**Formation energy and effective hole mass of crystals that contain carbon**

Below are calculated values of formation energy and effective hole mass for 14 crystals that contain carbon. The calculations used LDA in SIESTA 5.4.2.

| crystal | formation energy (eV/atom) | hole mass (mₑ) |
|---|---|---|
| CaAs2C (R-3m) | 0.3356 | 0.149 |
| HfSiC2 (P6_3mc) | -0.0740 | 0.330 |
| Ga2CS (P3m1) | -0.1062 | 0.365 |
| HfSi2C3 (P6_3mc) | -0.0914 | 0.428 |
| SiSnC2 (P-6m2) | 1.1848 | 0.523 |
| ZrSiC2 (P3m1) | -0.0566 | 0.533 |
| Si3GeC2 (Cmc2_1) | 0.0499 | 0.594 |
| TaBiC2 (R3m) | 0.8007 | 0.645 |
| HfSiC2 (P3m1) | -0.1102 | 0.754 |
| SrCN2 (R-3m) | -1.1352 | 0.772 |
| Mg2ZnC3N6 (C2/m) | -0.6806 | 0.947 |
| MgCN2 (R-3m) | -0.8952 | 1.145 |
| Sb2CO5 (Imm2) | -1.3909 | 1.303 |
| BaGeCO (P3m1) | -0.7086 | 1.902 |

- Where the formation energy is higher, the effective hole mass is mostly smaller.
- Compare TaBiC2 with Ga2CS. The formation energy of TaBiC2 is higher, at 0.8007 eV/atom versus -0.1062 eV/atom. Its effective hole mass, at 0.645 mₑ versus 0.365 mₑ, is larger all the same.
- The effective hole mass ranges from 0.149 mₑ for CaAs2C to 1.902 mₑ for BaGeCO.